Crystals of space group P-3m1: Fermi velocity and density of states near the Fermi level

The following table gives calculated Fermi velocity and density of states near the Fermi level for 7 crystals of space group P-3m1. The calculations used LDA and were carried out with FLEUR. Before the present calculations, each structure was relaxed with PBEsol. The mean atomic mass is determined by the formula and is therefore independent of the method used.

| crystal | mean atomic mass (u) | mean Fermi velocity (×10⁵ m/s) | DOS within 0.2 eV of the Fermi level (states/eV per atom) |
|---|---|---|---|
| Al2Ni | 37.55 | 6.048 | 0.4 |
| NbVN2 | 42.97 | 2.790 | 0.4 |
| VMoN2 | 43.73 | 4.978 | 0.5 |
| NbMoN2 | 54.22 | 6.094 | 0.4 |
| TaMoN2 | 76.23 | 6.178 | 0.4 |
| MnCrTe2 | 90.53 | 2.539 | 0.8 |
| CoNiTe2 | 93.21 | 3.532 | 0.7 |

Of the crystals listed, TaMoN2 has the highest Fermi velocity (6.178 ×10⁵ m/s) and MnCrTe2 the lowest (2.539 ×10⁵ m/s). A higher Fermi velocity goes, for most of the crystals, with a lower density of states near the Fermi level. VMoN2 and NbVN2 run against the tendency: with a Fermi velocity of 4.978 ×10⁵ m/s against 2.790 ×10⁵ m/s, VMoN2 has the higher Fermi velocity, whereas its density of states near the Fermi level, 0.5 states/eV per atom against 0.4 states/eV per atom, is higher. Separating the 3 crystals that contain molybdenum from the others gives mean values of the Fermi velocity of 5.750 ×10⁵ m/s and 3.727 ×10⁵ m/s, respectively. For VMoN2 4.978 ×10⁵ m/s, NbMoN2 6.094 ×10⁵ m/s, TaMoN2 6.178 ×10⁵ m/s, where one element descends its group, every step brings an increase in the Fermi velocity.